Here we compare mean nearest-neighbour distance, density and formation energy for 12 crystals of four elements. The values come from calculations with r2SCAN+rVV10, run in the unnamed code.

| crystal | mean nearest-neighbour distance (Å) | density (g/cm³) | formation energy (eV/atom) |
|---|---|---|---|
| Hf2VWO8 (Cmmm) | 1.973 | 8.45 | −3.0751 |
| Ga3GeBiTe7 (P3m1) | 2.839 | 6.68 | −0.1836 |
| Ga2GeSb2Te7 (P3m1) | 2.890 | 6.37 | −0.1398 |
| WSnTeS3 (P2_1/m) | 2.501 | 6.26 | −0.3343 |
| ScGeSbTe4 (R3m) | 2.895 | 5.91 | −0.5521 |
| Sn5PbSe2S4 (Amm2) | 2.764 | 5.86 | −0.4992 |
| BaSrCu6O8 (Immm) | 2.014 | 5.52 | −1.3422 |
| HfSnSeS3 (C2/m) | 2.565 | 5.50 | −1.1266 |
| TiPdMoS6 (Cm) | 2.379 | 4.44 | −0.8819 |
| FeCuC2O6 (R-3) | 1.449 | 4.28 | −1.3720 |
| Li2MnCoP2 (P-4m2) | 2.335 | 3.99 | −0.6197 |
| Mg2ZrTiO6 (P4/mmm) | 2.101 | 3.84 | −2.7503 |

Look at mean nearest-neighbour distance and formation energy side by side. A larger mean nearest-neighbour distance usually comes with a higher formation energy. Not every crystal fits. ScGeSbTe4 has a larger mean nearest-neighbour distance than Ga3GeBiTe7 (2.895 Å against 2.839 Å), but a lower formation energy (−0.5521 eV/atom against −0.1836 eV/atom). The largest mean nearest-neighbour distance belongs to ScGeSbTe4 (2.895 Å). The smallest mean nearest-neighbour distance belongs to FeCuC2O6 (1.449 Å). Keep in mind one limit. These calculations cannot tell whether every crystal here can be made. Some of them exist only on paper.